## Lattice parameter a and density for a set of crystals of the CsCl type

For 8 crystals of the CsCl type, the lattice parameter a and density were calculated with PBE+D4, using CP2K 2026.2. The values are given in the table below. The mean atomic mass is included for reference. It is obtained from the formula, not from the calculations.

```
crystal  a (Å)  mean atomic mass (u)  density (g/cm³)
KCl      3.792                    37             2.27
MgAu     3.261                   111            10.43
LiAu     3.067                   102            11.74
CdAu     3.340                   155            13.79
CsAu     4.314                   165             6.82
BaHg     4.145                   169             7.88
ZnAu     3.144                   131            14.02
LiMg     3.416                    16             1.30
```

The lowest density is obtained for LiMg, with 1.30 g/cm³, and the highest for ZnAu, with 14.02 g/cm³. As a rule, the crystals with the larger lattice parameter a are those with the lower density. This does not hold for CsAu and LiMg. The lattice parameter a of CsAu is larger (4.314 Å against 3.416 Å), but its density is higher (6.82 g/cm³ against 1.30 g/cm³). The 5 crystals that contain gold have a mean density of 11.36 g/cm³, the others one of 3.82 g/cm³.